This page lists the lattice parameter a and Fermi velocity of 9 crystals of the NiAs type that contain arsenic. I calculated all values with r2SCAN in the unnamed code.

\begin{tabular}{lrr}
\hline
crystal & a (Å) & mean Fermi velocity (×10⁵ m/s) \\
\hline
CdAs & 4.1648 & 7.7 \\
InAs & 3.9912 & 7.3 \\
ZrAs & 3.8347 & 4.6 \\
AlAs & 3.7515 & 7.0 \\
GaAs & 3.7404 & 8.2 \\
CoAs & 3.5308 & 5.1 \\
NbAs & 3.4418 & 2.6 \\
VAs & 3.2901 & 2.1 \\
BAs & 3.2515 & 11.7 \\
\hline
\end{tabular}

I see no clear relation between Fermi velocity and lattice parameter a in this table.